### Point defects in crystals that contain silicon and their calculated distance to the site's neighbours and change in volume per atom

For 9 point defects in crystals that contain silicon, the distance to the site's neighbours and change in volume per atom were calculated with SevenNet-0, using SevenNet. The results are given in the table below.

<table>
<tr><th>crystal</th><th>crystal structure</th><th>defect</th><th>mean distance to neighbours (Å)</th><th>change in volume (%)</th></tr>
<tr><td>SiGeSn</td><td>Pmm2</td><td>12.5% In</td><td>2.74</td><td>−0.1</td></tr>
<tr><td>Hf3Si2</td><td>P4/mbm</td><td>8.33% Nb</td><td>2.74</td><td>−1.0</td></tr>
<tr><td>SiGeSn2</td><td>Pmm2</td><td>12.5% As, +0.5% biaxial strain in the (001) plane</td><td>2.65</td><td>−1.5</td></tr>
<tr><td>TiSi</td><td>Pnma</td><td>6.25% Zn, +2.4% biaxial strain in the (100) plane</td><td>2.63</td><td>0.5</td></tr>
<tr><td>Ag2HgSiS4</td><td>I-42m</td><td>In-doped, cell of 32 atoms</td><td>2.60</td><td>0.1</td></tr>
<tr><td>NiSi</td><td>Pnma</td><td>25% As</td><td>2.48</td><td>3.5</td></tr>
<tr><td>TiSiC2</td><td>P6_3mc</td><td>Nb-doped, cell of 32 atoms</td><td>2.06</td><td>0.5</td></tr>
<tr><td>Si3Ge3N8</td><td>Pm</td><td>6.25% O</td><td>1.91</td><td>0.3</td></tr>
<tr><td>SiGe2C</td><td>R3m</td><td>Mn-doped, cell of 28 atoms</td><td>1.87</td><td>−2.1</td></tr>
</table>

Of all crystals listed, NiSi with 25% As has the largest change in volume per atom (3.5 %), while Mn-doped SiGe2C has the smallest (−2.1 %). Within this table, the distance to the site's neighbours and the change in volume per atom appear to be unrelated.